# Density of states near the Fermi level and maximum atomic spin moment across a set of crystals that contain barium

For this exercise we calculated the density of states near the Fermi level and maximum atomic spin moment of 16 crystals that contain barium with PBEsol, using GPAW, and collected the results in the table. Mind that the mean atomic mass was not calculated in the same sense as the other columns: it is fixed by the chemical formula.

\begin{tabular}{lrrrr}
\hline
crystal & structure & DOS within 0.2 eV of the Fermi level (states/eV per atom) & max. spin moment of an atom (μB) & mean atomic mass (u) \\
\hline
BaFeTeS & Pmm2 & 1.05 & 2.531 & 88.21 \\
BaMnSbF & P4/nmm & 0.65 & 3.308 & 83.26 \\
BaTiGa4 & P6/mmm & 0.89 & 0.499 & 77.35 \\
BaCo2AsP & I4mm & 0.87 & 0.257 & 72.22 \\
BaMoS3 & P6\_3/mmc & 0.42 & 1.023 & 65.89 \\
Ba2HfRuO6 & P4/mmm & 0.39 & 0.934 & 65.02 \\
BaMn2P2 & I4/mmm & 0.63 & 1.413 & 61.83 \\
Ba2VGeS6 & P-3m1 & 0.36 & 1.004 & 59.06 \\
Ba2CuTeO6 & I4/mmm & 0.17 & 0.600 & 56.18 \\
Ba2SrRuO6 & R-3 & 0.55 & 1.250 & 55.93 \\
Ba2CoMoO6 & P4/mmm & 0.37 & 2.365 & 52.55 \\
BaYCuRuO5 & P4mm & 0.42 & 0.276 & 52.32 \\
BaCo3O4 & Cmmm & 0.95 & 1.381 & 47.27 \\
BaYMnCuO5 & P4mm & 0.23 & 3.242 & 47.19 \\
BaYCrCuO5 & P4mm & 0.30 & 2.388 & 46.86 \\
BaMoB2O6 & R-3 & 0.37 & 1.624 & 35.09 \\
\hline
\end{tabular}

No crystal in the table exceeds BaMnSbF in maximum atomic spin moment (3.308 μB), and none falls below BaCo2AsP (0.257 μB). For these crystals, the mean atomic mass and the maximum atomic spin moment appear to vary independently of each other. Averaged over the 3 crystals that contain manganese, the maximum atomic spin moment is 2.654 μB. For the remaining crystals the average is 1.241 μB.